### Calculated lattice parameter a and density of crystals of space group P3m1

Calculations with PBE+D4 in CP2K give the lattice parameter a and density listed below for 16 crystals of space group P3m1. The mean atomic masses are obtained from the formulas, not from the calculations.

| crystal | mean atomic mass (u) | a (Å) | density (g/cm³) |
|---|---|---|---|
| GaInSeS | 73.9 | 3.8168 | 4.88 |
| LiGaSeS | 46.9 | 3.8785 | 3.69 |
| SrZnAlSi2 | 47.2 | 4.1193 | 3.58 |
| AlGaInAs3 | 72.7 | 4.1191 | 4.88 |
| GaBSbN | 54.1 | 3.4653 | 5.92 |
| AlIn2AsP2 | 65.6 | 4.1117 | 4.40 |
| Mg3ZnHg2S6 | 61.0 | 4.0510 | 4.32 |
| Al2GaSb2As | 73.7 | 4.2504 | 4.51 |
| Cd2HgSeS2 | 94.8 | 4.2392 | 5.85 |
| Al2BSb2As | 63.9 | 4.0495 | 4.43 |
| Ga2AsP | 61.3 | 3.9199 | 4.73 |
| Al2Ga2AsN3 | 38.8 | 3.2776 | 4.87 |
| Zn5HgTe4Se2 | 99.7 | 4.2502 | 5.99 |
| Ga2PN | 46.1 | 3.5158 | 4.89 |
| GaInAs2 | 83.6 | 4.1634 | 5.36 |
| Al3SbP2 | 44.1 | 4.0137 | 3.19 |

The table shows a tendency for the lattice parameter a to be larger in crystals whose mean atomic mass is higher. An exception is found in GaInSeS and SrZnAlSi2: although the mean atomic mass of GaInSeS is higher (73.9 u against 47.2 u), its lattice parameter a is smaller than that of SrZnAlSi2 (3.8168 Å against 4.1193 Å). A further exception is GaBSbN. Its mean atomic mass of 54.1 u is higher than the 44.1 u of Al3SbP2, yet its lattice parameter a, 3.4653 Å, is smaller than that of Al3SbP2 (4.0137 Å).